**Refractive index at 589 nm with excitons, energy of the first bright exciton and exciton binding energy computed for crystals that contain titanium**

This table contains calculated values of the refractive index at 589 nm with excitons, energy of the first bright exciton and exciton binding energy for 12 crystals that contain titanium. The calculations were made with HSE06+BSE in VASP. Relaxation of the crystal structures had been carried out with HSE06 in advance. Whether all of these crystals can be made is not shown by calculations of this kind. Some of them exist only on paper.

\begin{tabular}{lrrrr}
\hline
crystal & structure & refractive index at 589 nm, with excitons & first bright exciton (eV) & binding energy of the lowest direct exciton (eV) \\
\hline
Mg2HfTiO6 & R3 & 2.12 & 4.5 & 1.2 \\
HfTiZn2O6 & R3 & 2.22 & 4.2 & 0.9 \\
TiZnO3 & R3c & 2.35 & 4.2 & 0.6 \\
Zr2TiSnO8 & C222 & 2.11 & 4.1 & 1.2 \\
TiZn2SnO6 & R3 & 2.22 & 4.1 & 0.8 \\
TiSiO4 & P2\_1 & 1.73 & 4.0 & 1.4 \\
BaTiO3 & R3m & 2.42 & 4.0 & 0.5 \\
TiZn2GeO6 & R3 & 2.23 & 4.0 & 0.8 \\
BaTiO3 & Amm2 & 2.38 & 3.9 & 0.5 \\
TiO2 & Pnma & 2.49 & 3.7 & 0.5 \\
HfTiO4 & I4\_1md & 2.39 & 3.6 & 0.6 \\
TiSnO4 & I-4m2 & 2.31 & 3.6 & 0.8 \\
\hline
\end{tabular}

Among the crystals listed, the refractive index at 589 nm with excitons is highest for TiO2 at 2.49 and lowest for TiSiO4 at 1.73. Crystals with a larger exciton binding energy tend to have a lower refractive index at 589 nm with excitons. An exception is HfTiO4: its exciton binding energy is larger than that of BaTiO3 (Amm2) (0.6 eV against 0.5 eV), yet its refractive index at 589 nm with excitons is higher (2.39 against 2.38).